Selected crystals of space group P2/m: calculated maximum atomic spin moments

This table contains calculated maximum atomic spin moments for 6 crystals of space group P2/m. Method: PBEsol. Code: SIESTA. All calculations use structures previously relaxed with LDA. Mean atomic masses are derived from the formulas, not from the calculations.

| crystal | mean atomic mass (u) | max. spin moment of an atom (μB) |
|---|---|---|
| Fe3Au5 | 144.0 | 2.9 |
| Fe3NiAu4 | 126.8 | 2.9 |
| Fe3Ni2Au3 | 109.5 | 2.8 |
| Fe3Ni3Au2 | 92.2 | 2.8 |
| Fe3Ni5 | 57.6 | 2.5 |
| MnRhP4 | 47.0 | 0.2 |

The table shows a broad positive relation between mean atomic mass and maximum atomic spin moment: a higher mean atomic mass usually accompanies a larger maximum atomic spin moment.